Computed layer spacing, mean nearest-neighbour distance and interlayer binding energy for sheets that contain indium

Listed below are 7 sheets that contain indium together with their layer spacing, mean nearest-neighbour distance and interlayer binding energy. These values were obtained from calculations with MACE-MPA-0+D3(BJ) performed in MACE 0.3.16.

```
crystal                            form  layer spacing (Å)  mean nearest-neighbour distance (Å)  binding energy of the two layers (J/m²)
InSbTe2Se          parallel, Te over Te              10.63                                 2.92                                    0.268
InSe            turned 180°, Se over Se               9.39                                 2.66                                    0.163
GaInTeSe        turned 180°, Te over In               8.41                                 2.64                                    0.281
GaInSe2         turned 180°, Se over Se               9.22                                 2.58                                    0.160
InS              turned 180°, S over In               8.30                                 2.53                                    0.333
GaInSeS             parallel, Se over S               8.62                                 2.52                                    0.196
GaInS2     turned 180°, S over a hollow               7.88                                 2.45                                    0.339
```

Crystals with a higher interlayer binding energy generally had a smaller layer spacing. An exception to this tendency was InSbTe2Se: its interlayer binding energy was higher than that of GaInSe2 (0.268 J/m² against 0.160 J/m²), yet its layer spacing was larger (10.63 Å against 9.22 Å).

The interlayer binding energy ranged from 0.160 J/m² for GaInSe2 to 0.339 J/m² for GaInS2. Separating the 3 crystals that contain sulfur from the others gave a mean interlayer binding energy of 0.289 J/m² for the former and 0.218 J/m² for the latter.